### Table of Poisson's ratio and elastic constant C13 for crystals that contain selenium

For 11 crystals that contain selenium I computed the Poisson's ratio and elastic constant C13 with LDA. The calculations were carried out in Quantum ESPRESSO, and the table summarizes the results.

| crystal | structure | Poisson's ratio | C13 (GPa) |
|---|---|---|---|
| Cu2HgSiSe4 | I-42m | 0.3453 | 66.16 |
| ZrSeS | P3m1 | 0.2159 | 9.22 |
| ZrSe2 | CdI2 type | 0.2094 | 10.56 |
| ZrHfSe4 | P-3m1 | 0.2070 | 10.23 |
| BeCd2Te2Se | P3m1 | 0.3744 | 38.21 |
| MoTeSe | P-6m2 | 0.1955 | 14.89 |
| Hg2SeS | P3m1 | 0.3876 | 45.97 |
| Cd2TeSe | P3m1 | 0.3717 | 36.60 |
| Sn3TeSe2 | P-3m1 | 0.2667 | 44.99 |
| HfSeS | P3m1 | 0.2117 | 9.04 |
| ZnCd2Te2Se | P3m1 | 0.3544 | 36.55 |

On the whole, the Poisson's ratio rises with the elastic constant C13: where the elastic constant C13 is higher, the Poisson's ratio is mostly higher too. I find a departure from this tendency in Cu2HgSiSe4 and BeCd2Te2Se. The elastic constant C13 is 66.16 GPa for Cu2HgSiSe4 and 38.21 GPa for BeCd2Te2Se, so it is higher for Cu2HgSiSe4, yet the Poisson's ratio of Cu2HgSiSe4, 0.3453, is lower than the 0.3744 of BeCd2Te2Se.